We computed the maximum atomic spin moments of 9 crystals of space group Pm at the r2SCAN level in the unnamed code, and the table gathers the values. We used structures that had previously been relaxed with PBEsol. The mean atomic mass in the table is not a calculated quantity. It follows directly from the chemical formula.

\begin{tabular}{lrr}
\hline
crystal & max. spin moment of an atom (μB) & mean atomic mass (u) \\
\hline
VSiN2F2 & 0.734 & 24 \\
VGeN2F2 & 0.837 & 32 \\
Ti2VWO8 & 1.312 & 38 \\
VSnN2F2 & 0.777 & 39 \\
BaSrVSbO6 & 0.461 & 49 \\
Hf3Nb2Cr3N8 & 2.229 & 62 \\
Co8CuAg2Ir & 2.011 & 79 \\
CoAg2Sn & 1.717 & 98 \\
HfCdFe2Re2 & 2.410 & 129 \\
\hline
\end{tabular}

At the top end of the maximum atomic spin moment values sits HfCdFe2Re2 with 2.410 μB. At the bottom end is BaSrVSbO6 with 0.461 μB. Broadly, where the mean atomic mass is higher, the maximum atomic spin moment is larger too.

One departure concerns BaSrVSbO6 and VGeN2F2. With 49 u, BaSrVSbO6 has a higher mean atomic mass than VGeN2F2 with 32 u, but its maximum atomic spin moment is smaller: 0.461 μB compared with 0.837 μB. CoAg2Sn and Hf3Nb2Cr3N8 form a further exception. At 98 u, CoAg2Sn has a higher mean atomic mass than Hf3Nb2Cr3N8, which reaches 62 u. Its maximum atomic spin moment, however, is smaller than that of Hf3Nb2Cr3N8, with 1.717 μB against 2.229 μB. Replacing one element by the one below it in the same group does not shift the maximum atomic spin moment the same way each time, as VSiN2F2 0.734 μB, VGeN2F2 0.837 μB, VSnN2F2 0.777 μB shows.

It should be kept in mind that calculations like these do not show whether each of these crystals can be made, and some have so far existed only on paper.